## Table of outward shift of the neighbours and maximum shift of a host atom: point defects in crystals that contain germanium

The table below lists the outward shift of the neighbours and maximum shift of a host atom of 12 point defects in crystals that contain germanium, which I calculated with GFN1-xTB in tblite 0.8.0.

```json
[
  {"crystal": "Si2Ge5Sn", "crystal structure": "P3m1", "defect": "Si vacancy (next to 1 Ge and 3 Sn), cell of 31 atoms", "mean outward shift of neighbours (Å)": -0.617, "max. shift of a host atom (Å)": 0.64},
  {"crystal": "Si7GeSn2", "crystal structure": "Imm2", "defect": "Si vacancy (site 4 of 7), cell of 29 atoms", "mean outward shift of neighbours (Å)": -0.594, "max. shift of a host atom (Å)": 2.24},
  {"crystal": "Ge2Sn", "crystal structure": "P-3m1", "defect": "Ge vacancy (next to 3 Ge and 1 Sn), cell of 23 atoms", "mean outward shift of neighbours (Å)": -0.488, "max. shift of a host atom (Å)": 1.57},
  {"crystal": "SiGe5Sn2", "crystal structure": "R3m", "defect": "Ge-on-Sn antisite (next to 1 Ge and 3 Sn), cell of 32 atoms", "mean outward shift of neighbours (Å)": -0.323, "max. shift of a host atom (Å)": 0.63},
  {"crystal": "Si7Ge6Sn", "crystal structure": "R3m", "defect": "Si vacancy (site 7 of 7), cell of 41 atoms", "mean outward shift of neighbours (Å)": -0.152, "max. shift of a host atom (Å)": 0.19},
  {"crystal": "Si3Ge2", "crystal structure": "R3m", "defect": "Si vacancy (site 6 of 6), cell of 39 atoms", "mean outward shift of neighbours (Å)": -0.124, "max. shift of a host atom (Å)": 0.20},
  {"crystal": "Si3Ge7", "crystal structure": "R3m", "defect": "Si vacancy (site 3 of 3), cell of 29 atoms", "mean outward shift of neighbours (Å)": -0.106, "max. shift of a host atom (Å)": 0.16},
  {"crystal": "Si5Ge7", "crystal structure": "Cm", "defect": "Ge vacancy (site 2 of 7), cell of 23 atoms", "mean outward shift of neighbours (Å)": -0.061, "max. shift of a host atom (Å)": 0.24},
  {"crystal": "SiGe", "crystal structure": "Amm2", "defect": "Si-on-Ge antisite (next to 1 Ge and 3 Si), −1.2% biaxial strain in the (100) plane, cell of 32 atoms", "mean outward shift of neighbours (Å)": -0.041, "max. shift of a host atom (Å)": 0.05},
  {"crystal": "Si4Ge5Sn", "crystal structure": "Imm2", "defect": "Si-on-Ge antisite (site 2 of 5), cell of 30 atoms", "mean outward shift of neighbours (Å)": -0.030, "max. shift of a host atom (Å)": 0.03},
  {"crystal": "SiGe3", "crystal structure": "R-3m", "defect": "Ge-on-Si antisite, +1% biaxial strain in the (0001) plane, cell of 32 atoms", "mean outward shift of neighbours (Å)": 0.031, "max. shift of a host atom (Å)": 0.04},
  {"crystal": "Si4GeSnC4", "crystal structure": "P3m1", "defect": "Si vacancy (site 3 of 4), cell of 29 atoms", "mean outward shift of neighbours (Å)": 0.404, "max. shift of a host atom (Å)": 0.47}
]
```

As a rule in this table, a larger outward shift of the neighbours goes together with a smaller maximum shift of a host atom. An exception is the Si vacancy in Si4GeSnC4: its outward shift of the neighbours is larger than that of the Si vacancy in Si3Ge7 (0.404 Å against -0.106 Å), yet its maximum shift of a host atom is larger (0.47 Å against 0.16 Å). Of all entries, the Si vacancy in Si4GeSnC4 comes out with the largest outward shift of the neighbours (0.404 Å). The smallest outward shift of the neighbours is that of the Si vacancy in Si2Ge5Sn, at -0.617 Å.